For 10 crystals of space group Fd-3m, the table gives the density and lattice parameter a as calculated with PET-OMAD-S+D3(BJ) in UPET 0.3.1. The column of mean atomic mass follows from the chemical formula and was not calculated.

```
crystal   density (g/cm³)   a (Å)  mean atomic mass (u)
Sn3N4                7.56   8.982                  58.9
SiO2                 1.95   7.422                  20.0
Ge2Bi2O7             8.67  10.113                  61.4
TiO2                 1.85   8.310                  26.6
La2Zr2O7             6.13  10.745                  52.0
SnO2                 2.92   8.815                  50.2
GeO2                 2.79   7.928                  34.9
La2Ti2O7             5.82  10.351                  44.1
Ge3N4                6.65   8.178                  39.1
Si3N4                4.07   7.706                  20.0
```

On the whole, a larger lattice parameter a goes with a higher mean atomic mass. La2Zr2O7 and Ge2Bi2O7 go against this tendency: La2Zr2O7 has the larger lattice parameter a of the two (10.745 Å against 10.113 Å), yet its mean atomic mass, 52.0 u, is lower than that of Ge2Bi2O7, 61.4 u. The series Si3N4 7.706 Å, Ge3N4 8.178 Å, Sn3N4 8.982 Å replaces one element by the next one down its group, and each replacement raises the lattice parameter a.